# Quasiparticle mass enhancement, Sommerfeld coefficient and maximum instantaneous d-shell moment of crystals that contain titanium

This screening covered 16 crystals that contain titanium. Their quasiparticle mass enhancement, Sommerfeld coefficient and maximum instantaneous d-shell moment were computed with PBEsol+DMFT in w2dynamics 1.1.5 on the bands of Quantum ESPRESSO 7.5 and are collected in the table. The structures were not relaxed with the method used for these calculations. They come from an earlier relaxation with r2SCAN. The DMFT results are for the paramagnetic state at 600 K.

| crystal | structure | mass enhancement | Sommerfeld coefficient γ (mJ/(K²·mol of atoms)) | max. instantaneous moment of a d shell (μB) |
|---|---|---|---|---|
| Ti3Ag5 | Amm2 | 1.93 | 8.8 | 1.91 |
| TiAlCo2 | P4/mmm | 1.57 | 3.3 | 1.60 |
| Ti3In | Cu3Au type | 1.32 | 3.1 | 1.70 |
| TiAl4Cu | I4/mmm | 1.18 | 3.0 | 1.70 |
| Ti3Ga | Cu3Au type | 1.26 | 2.7 | 1.67 |
| Ti2Ta2CN | P3m1 | 1.14 | 2.6 | 1.56 |
| TiTaCu | P4/nmm | 1.09 | 2.3 | 1.64 |
| TiCuW | P4/nmm | 1.08 | 1.4 | 1.62 |
| TiAl2W5 | P-4m2 | 1.04 | 1.2 | 1.60 |
| Ti2TaSi2 | P4/mbm | 1.09 | 1.2 | 1.62 |
| Ti3AlN4 | Pm-3m | 1.22 | 1.1 | 1.43 |
| Ti2O | CdI2 type | 1.22 | 1.0 | 1.57 |
| Ti2AlC | R-3m | 1.10 | 0.9 | 1.55 |
| ScTiN2 | R-3m | 1.13 | 0.8 | 1.38 |
| TiTaSi2C4 | P3m1 | 1.02 | 0.7 | 1.46 |
| TiSi2 | Cmcm | 1.10 | 0.6 | 1.63 |

Ti3Ag5 has the largest Sommerfeld coefficient in the set, at 8.8 mJ/(K²·mol of atoms), while the smallest Sommerfeld coefficient belongs to TiSi2, at 0.6 mJ/(K²·mol of atoms). There is a general trend for the Sommerfeld coefficient and the maximum instantaneous d-shell moment to rise together, although it does not hold for every crystal. The trend has exceptions. Ti2Ta2CN has a larger Sommerfeld coefficient than TiSi2 (2.6 mJ/(K²·mol of atoms) against 0.6 mJ/(K²·mol of atoms)), yet its maximum instantaneous d-shell moment, 1.56 μB, is smaller than that of TiSi2, 1.63 μB. TiAlCo2 and TiTaCu also go against the tendency: TiAlCo2 has the larger Sommerfeld coefficient (3.3 mJ/(K²·mol of atoms) against 2.3 mJ/(K²·mol of atoms)), yet its maximum instantaneous d-shell moment is smaller than that of TiTaCu (1.60 μB against 1.64 μB).